This entry collects volume per atom, density and band gap of 13 crystals that contain sodium. We calculated everything with r2SCAN, using VASP.

```
crystal             volume per atom (Å³)  density (g/cm³)  band gap (eV)
BaNaNbBiO6 (F-43m)                 14.66             6.32            0.0
NaTlSe2 (I-4m2)                    26.24             6.10            0.0
NaSrNbBiO6 (F-43m)                 14.33             5.89            0.0
NaCu2 (P6/mmm)                     14.93             5.56            0.0
NaBeBi (P6_3/mmc)                  24.64             5.41            1.1
BaNaTiNbO6 (F-43m)                 12.53             5.26            2.1
NaBiS2 (R-3m)                      23.82             5.16            1.8
NaLaTi2O6 (Fm-3m)                  11.64             5.05            2.2
NaIn2CuTe2Se2 (C2)                 30.34             4.99            0.7
NaLi2Sb (Heusler)                  19.67             3.35            1.2
Ba3NaP (P6_3/mmc)                  54.95             2.82            0.0
K2Na2H4Se3S (Cm)                   22.57             2.44            3.1
NaLiCl2 (P4/mmm)                   19.55             2.14            6.5
```

BaNaNbBiO6 comes out with the highest density, 6.32 g/cm³. The lowest density belongs to NaLiCl2, at 2.14 g/cm³. Density and band gap tend to move in opposite directions here: where the density is higher, the band gap is mostly smaller. Not every pair follows it. For BaNaTiNbO6 the density is 5.26 g/cm³ and for Ba3NaP it is 2.82 g/cm³, but the band gap of BaNaTiNbO6 (2.1 eV) is larger than that of Ba3NaP (0.0 eV). If we group the 3 crystals that contain niobium on their own, their density averages 5.82 g/cm³. The others average 4.30 g/cm³.